Calculated formation energy, volume per atom and density of crystals that contain selenium

Here are the formation energy, volume per atom and density of 9 crystals that contain selenium, as obtained from PET-MAD-S 1.6 calculations with UPET. The calculations do not produce the mean atomic mass. It is taken from the formula.

```
crystal        structure  mean atomic mass (u)  formation energy (eV/atom)  volume per atom (Å³)  density (g/cm³)
CsTe2Se6            R-3m                    96                     -0.1046                  35.6             4.47
MgPbTeSe             R3m                   110                     -0.8745                  27.8             6.55
ZnCd3Se4              Cm                    90                     -0.7771                  27.2             5.48
Ga4In4TeSe6S        Amm2                    86                     -0.5686                  26.5             5.38
ZnHgSe2             P3m1                   106                     -0.5315                  26.1             6.73
Ge2PbSe3           P-3m1                    98                     -0.3000                  24.8             6.58
ZrZnCu2Se4         I-42m                    75                     -0.7641                  23.0             5.41
Zn6Be4Te6SeS3         Pm                    68                     -0.6668                  22.9             4.97
Zn4TeSeS2           P3m1                    67                     -0.8225                  22.5             4.90
```

ZnHgSe2 has the highest density in the table at 6.73 g/cm³, and CsTe2Se6 the lowest density at 4.47 g/cm³. There is a tendency for the mean atomic mass to be higher where the density is higher. The trend breaks for ZrZnCu2Se4 and CsTe2Se6. Although ZrZnCu2Se4 has the higher density of the two (5.41 g/cm³ and 4.47 g/cm³), its mean atomic mass is lower, at 75 u against 96 u. Although the atoms in CsTe2Se6 are heavier, CsTe2Se6 has the lower density because they take up more room, 35.6 Å³ per atom compared with 23.0 Å³ for ZrZnCu2Se4. Since density is mean atomic mass over volume per atom, that accounts for it fully. The mean density is 5.25 g/cm³ among the 5 crystals that contain tellurium and 6.05 g/cm³ among the others.